This table collects calculated formation energy, density of states near the Fermi level and lattice parameter a for 9 crystals of space group P4/mmm that contain copper. All values come from vdW-DF-C09 calculations carried out in SIESTA.

| crystal | formation energy (eV/atom) | DOS within 0.2 eV of the Fermi level (states/eV per atom) | a (Å) |
|---|---|---|---|
| CoCu3 | 0.184 | 0.87 | 4.17 |
| Ga2InCu | 0.142 | 0.41 | 4.11 |
| InCuPb2 | 0.278 | 0.40 | 4.66 |
| Al3Cu2Rh | -0.477 | 0.35 | 3.03 |
| Al2Cu | 0.011 | 0.31 | 4.12 |
| InCuAg2 | 0.047 | 0.29 | 3.99 |
| InCuAu2 | -0.076 | 0.28 | 4.19 |
| ZnNiCu2 | -0.144 | 0.28 | 3.53 |
| InCuPt2 | -0.310 | 0.26 | 4.02 |

A higher formation energy generally goes with a larger lattice parameter a in this table, with some exceptions. Compared with InCuAu2, Ga2InCu has the higher formation energy (0.142 eV/atom against -0.076 eV/atom) and yet the smaller lattice parameter a (4.11 Å against 4.19 Å). Splitting the table gives a mean lattice parameter a of 4.19 Å for the 5 crystals that contain indium and of 3.71 Å for all others. In this table the largest lattice parameter a belongs to InCuPb2 (4.66 Å) and the smallest to Al3Cu2Rh (3.03 Å).